Using Quantum ESPRESSO 7.5 with rVV10, the band gaps were calculated for 9 crystals that contain oxygen. The table below shows what came out. The column with the mean atomic mass is different from the others, because it depends only on the formula and not on any calculation.

| crystal | band gap (eV) | mean atomic mass (u) |
|---|---|---|
| Sn2Sb2O5 (P-3m1) | 0.00 | 62 |
| SrRu2O6 (P-31m) | 0.00 | 43 |
| Ti2PbBiO6 (R3) | 0.00 | 61 |
| Cd3CuSn2O6 (P4mm) | 0.00 | 61 |
| Pt4SeS3O4 (P3m1) | 0.47 | 85 |
| SnPbO2 (I-4m2) | 0.56 | 89 |
| H15C14SO (P-1) | 0.61 | 7 |
| SnPb3O4 (I4mm) | 0.89 | 101 |
| AgCNO (P2_1/m) | 2.82 | 37 |

Sorting the crystals by mean atomic mass does not bring any order into the band gap. In this table, the two properties are not clearly related.